Maximum gap near the Fermi level and substitution energy of 8 point defects in crystals that contain indium, from PBEsol calculations in Quantum ESPRESSO.

| crystal | crystal structure | defect | max. gap near the Fermi level (eV) | substitution energy (eV) |
|---|---|---|---|---|
| AlGaIn2O6 | R3 | Hg-doped, cell of 40 atoms | 1.29 | 5.9 |
| Sc2Al2InN5 | R3m | Pb-doped, cell of 40 atoms | 0.46 | 2.6 |
| InCuO2 | R-3m | Cd-doped, cell of 28 atoms | 0.67 | 1.8 |
| ScInCu2O4 | P2/m | Cd-doped, cell of 32 atoms | 1.66 | 1.7 |
| Ga5InAs3P3 | Pm | Sn-doped, cell of 24 atoms | 0.20 | 1.7 |
| GaIn2P3 | P3m1 | Pb-doped, cell of 24 atoms | 0.26 | 1.5 |
| YSc2InN4 | Pmmm | Ge-doped, cell of 32 atoms | 0.66 | 0.6 |
| Y2ScInN4 | I-4m2 | Si-doped, cell of 32 atoms | 0.97 | −0.4 |

Hg-doped AlGaIn2O6 has the highest substitution energy (5.9 eV), and Si-doped Y2ScInN4 has the lowest substitution energy (−0.4 eV). No clear link between maximum gap near the Fermi level and substitution energy appears here. Mean substitution energy: 3.1 eV for the 3 crystals that contain oxygen, 1.2 eV for the rest. Each defect is neutral, and its energy counts atoms as exchanged with the pure elements.